## Table of work function and density of states near the Fermi level for films that contain platinum

The table below lists the work function and density of states near the Fermi level of 9 films that contain platinum, all calculated with PBEsol in CP2K. The crystal structures were relaxed beforehand with r2SCAN, a different method from the one used for these values.

```
crystal	crystal structure	film	work function (eV)	DOS within 0.2 eV of the Fermi level (states/eV per atom)
Pd2Pt7(0001)	P-31m	13.5 Å	5.94	2.13
MgPd2Pt5(100)	I4/mmm	5.8 Å	5.33	1.44
InPt3(111)	Cu3Au type	6.9 Å	5.13	0.97
Pt3O4(111)	Pm-3n	8.1 Å	5.49	0.87
CoPtSiGe(100)	Pmn2_1	5.2 Å	4.85	0.63
Pt2SiGe(100)	Pmn2_1	5.4 Å	4.85	0.47
NiPt3Si4(010)	P2_1/m	5.3 Å	4.86	0.45
YPt2Ge2(110)	P4/nmm	8.4 Å	4.33	0.39
CoPtSi2(010)	Pmc2_1	17.7 Å	4.81	0.30
```

A higher density of states near the Fermi level mostly comes with a larger work function. Compare CoPtSiGe(100) with NiPt3Si4(010). CoPtSiGe(100) has a higher density of states near the Fermi level, 0.63 states/eV per atom against 0.45 states/eV per atom, and still its work function, at 4.85 eV, is smaller than that of NiPt3Si4(010), at 4.86 eV. On average, the density of states near the Fermi level is 0.46 states/eV per atom for the 4 crystals that contain silicon and 1.16 states/eV per atom for the others.